Crystals of space group Aem2 that contain tellurium: formation energy, lattice parameter c, mean nearest-neighbour distance and lattice parameter b

Below are 9 crystals of space group Aem2 that contain tellurium. Their formation energy, lattice parameter c, mean nearest-neighbour distance and lattice parameter b were calculated using PBEsol as implemented in GPAW 26.7.0.

```
crystal,formation energy (eV/atom),c (Å),mean nearest-neighbour distance (Å),b (Å)
TiZnCu2Te4,-0.205,12.0915,2.547,8.3665
GaCuTeS,-0.346,11.3338,2.378,7.9671
Zn2AlCuTe4,-0.339,12.0478,2.565,8.5234
GaAgTeS,-0.310,11.6289,2.442,8.3126
GaInHgTe4,-0.259,12.2546,2.698,8.5994
ZnCu2PbTe4,-0.114,12.2710,2.597,8.5535
GaAuTeS,-0.224,11.8562,2.448,8.2533
GaAgTe2,-0.204,12.3140,2.637,8.8278
CdCu2SnTeSe3,-0.290,11.6204,2.472,8.3375
```

The lattice parameter c ranges from 11.3338 Å for GaCuTeS to 12.3140 Å for GaAgTe2. In most cases a crystal with a larger lattice parameter b also has a larger lattice parameter c.

Compare CdCu2SnTeSe3 and GaAuTeS: 8.3375 Å against 8.2533 Å for the lattice parameter b, but 11.6204 Å against 11.8562 Å for the lattice parameter c, so the lattice parameter c of CdCu2SnTeSe3 is smaller despite its larger lattice parameter b. In GaCuTeS 11.3338 Å, GaAgTeS 11.6289 Å, GaAuTeS 11.8562 Å, where one element moves down its group, the lattice parameter c goes up at every step. The mean lattice parameter c is 11.6063 Å for the 3 crystals that contain sulfur and 12.0999 Å for the others.